Table of c-axis product of resistivity and mean free path and Drude plasma energy for crystals of two elements

Below you'll find 7 crystals of two elements with their c-axis product of resistivity and mean free path and Drude plasma energy. These are calculated values. The method was r2SCAN, run in the unnamed plane-wave code.

```
crystal  structure  c-axis product of resistivity and mean free path (×10⁻¹⁶ Ω m²)  Drude plasma energy (eV)
Pt2W        I4/mmm                                                           44.02                     2.435
AgPt      I4_1/amd                                                           12.15                     4.223
HfCd3       I4/mmm                                                           10.50                     4.845
TaW2     CdI2 type                                                            9.01                     7.165
GaCu          P3m1                                                            8.99                     8.843
AlPt          R-3m                                                            7.35                     7.257
NbP2        P6/mmm                                                            5.05                     8.733
```

Pt2W comes out with the largest c-axis product of resistivity and mean free path, 44.02 ×10⁻¹⁶ Ω m². At the other end is NbP2, with 5.05 ×10⁻¹⁶ Ω m². Crystals with a higher Drude plasma energy mostly have a smaller c-axis product of resistivity and mean free path. It is a tendency, not a strict rule. GaCu and AlPt go against this. GaCu has the higher Drude plasma energy, 8.843 eV against 7.257 eV. Yet its c-axis product of resistivity and mean free path is larger, 8.99 ×10⁻¹⁶ Ω m² against 7.35 ×10⁻¹⁶ Ω m². For the 3 crystals that contain platinum, I get a mean c-axis product of resistivity and mean free path of 21.17 ×10⁻¹⁶ Ω m². The remaining ones give 8.39 ×10⁻¹⁶ Ω m².